**Films with (100) faces: work function and surface energy**

Calculations with LDA, run in SIESTA 5.4.2, supplied the work function and surface energy of the 12 films with (100) faces collected in the table below.

```
crystal        crystal structure    film  work function (eV)  surface energy (J/m²)
Ir5Ru(100)                  C2/m   6.6 Å               5.496                  3.229
PdSi(100)                 P4/nmm  13.6 Å               4.895                  1.619
NiPdSi2(100)              Pmn2_1  11.9 Å               4.777                  2.038
HfTaSi4(100)                Pmma   3.6 Å               4.471                  1.938
InSb(100)                  I-4m2  17.4 Å               4.343                  0.565
Sc2InN3(100)                C2/m   4.7 Å               4.317                  2.726
TiGaSb(100)                 Fdd2   6.6 Å               4.174                  1.525
CaPd2Si2(100)             I4/mmm   8.3 Å               4.145                  1.538
InBi(100)                 P4/nmm   4.9 Å               4.144                  0.504
TiSiGe(100)                 Fdd2   6.1 Å               4.084                  2.236
NbW(100)                    Cmmm   9.6 Å               3.596                  3.927
Sc2Ni2Sn(100)             P4/mbm   7.0 Å               3.142                  1.957
```

At one end of the range stands Ir5Ru(100), whose work function of 5.496 eV is the largest here. At the other end is Sc2Ni2Sn(100), with 3.142 eV. No consistent relation between the work function and the surface energy emerges from these values.